For 9 crystals of four elements I have computed the minimum direct gap, effective hole mass, effective electron mass and mean nearest-neighbour distance with PBE+D3(BJ), using VASP 6.6.1. The results are collected in the table below.

```
crystal,structure,minimum direct gap (eV),hole mass (mₑ),electron mass (mₑ),mean nearest-neighbour distance (Å)
BiSbTeSe2,P2/m,0.3,0.13,0.114,2.89
Ga2In6Se5S3,P3m1,0.5,0.18,0.095,2.57
MgZn2CdTe4,P-4m2,1.2,0.23,0.104,2.69
LiAlSn2P4,I-4,1.3,0.29,0.236,2.41
HfSn4Se2S8,P3m1,1.1,0.55,0.492,2.59
ZrHfI2N2,R3m,1.9,0.63,0.932,2.45
Ga2B4P3N3,Amm2,1.2,0.64,0.573,1.66
MgCdSn2O4,Pm,1.2,1.17,0.426,2.09
YVBr2N2,R3m,1.2,1.83,5.715,2.25
```

I find that mean nearest-neighbour distance and effective hole mass tend to move in opposite directions: where the mean nearest-neighbour distance is larger, the effective hole mass is usually smaller. Consider YVBr2N2 and Ga2B4P3N3. The mean nearest-neighbour distance is 2.25 Å for YVBr2N2 and 1.66 Å for Ga2B4P3N3, so YVBr2N2 has the larger mean nearest-neighbour distance. Its effective hole mass, however, is larger: 1.83 mₑ, as against 0.64 mₑ.